**Exercise: comparing Poisson's ratio, density of states near the Fermi level and transverse speed of sound across crystals of space group Pm-3m**

For this exercise, 16 crystals of space group Pm-3m were calculated with PBEsol in GPAW 26.7.0, and the table gives their Poisson's ratio, density of states near the Fermi level and transverse speed of sound.

| crystal | Poisson's ratio | DOS within 0.2 eV of the Fermi level (states/eV per atom) | transverse speed of sound (km/s) |
|---|---|---|---|
| Cd3SnS4 | 0.3046 | 0.16 | 2.441 |
| CdSn3S4 | 0.3074 | 0.16 | 2.265 |
| Mg3CuO4 | 0.2417 | 0.17 | 4.939 |
| ZnSn3S4 | 0.3070 | 0.21 | 2.332 |
| Ti3TaC4 | 0.2094 | 0.23 | 5.271 |
| Ti3VC4 | 0.2136 | 0.30 | 6.187 |
| Lu3InP | 0.2382 | 0.36 | 2.297 |
| Y3InN | 0.2010 | 0.38 | 3.406 |
| Zr3TiN4 | 0.2449 | 0.39 | 4.866 |
| Y3PbC | 0.1967 | 0.44 | 3.024 |
| Ge | 0.3532 | 0.46 | 2.023 |
| Sb | 0.3350 | 0.48 | 1.908 |
| Hf3AlC | 0.2800 | 0.48 | 2.737 |
| Sc3SnC | 0.1826 | 0.49 | 4.245 |
| ZnFe3C | 0.2910 | 0.70 | 3.883 |
| InFe3C | 0.2932 | 0.91 | 3.512 |

Averaged over the 3 crystals that contain sulfur, the density of states near the Fermi level is 0.18 states/eV per atom, against 0.45 states/eV per atom for the remaining crystals. Knowing the Poisson's ratio of a crystal here tells us little about its density of states near the Fermi level.